Calculated c-axis Drude plasma energy, heat capacity at 300 K, entropy at 298 K and Young's modulus of crystals that contain gallium

Each row of the table is one of 7 crystals that contain gallium. The columns give the c-axis Drude plasma energy, heat capacity at 300 K, entropy at 298 K and Young's modulus. These are results of PBEsol calculations in VASP.

| crystal | c-axis Drude plasma energy (eV) | isobaric heat capacity at 300 K (J/(K·mol of atoms)) | entropy at 298 K (J/(K·mol of atoms)) | Young's modulus (GPa) |
|---|---|---|---|---|
| GaInAs2 (R-3m) | 7.525 | 25.68 | 43.57 | 66.47 |
| LaGa2 (P6/mmm) | 3.375 | 24.81 | 40.69 | 135.30 |
| Ga3Pt2 (P-3m1) | 4.044 | 24.71 | 39.67 | 122.57 |
| YGa2 (P6/mmm) | 4.278 | 24.45 | 37.34 | 141.78 |
| TiGa3 (I4/mmm) | 4.298 | 24.19 | 32.30 | 201.08 |
| NbGa3 (I4/mmm) | 2.466 | 24.08 | 32.28 | 236.85 |
| Li3Ga2 (R-3m) | 5.211 | 22.76 | 26.97 | 84.60 |

Crystals with a higher Young's modulus mostly have a lower c-axis Drude plasma energy. An exception is TiGa3. Its Young's modulus of 201.08 GPa is higher than the 135.30 GPa of LaGa2. Its c-axis Drude plasma energy of 4.298 eV is higher than the 3.375 eV of LaGa2. No crystal in the table has a c-axis Drude plasma energy above that of GaInAs2, which is 7.525 eV. No crystal has one below that of NbGa3, which is 2.466 eV.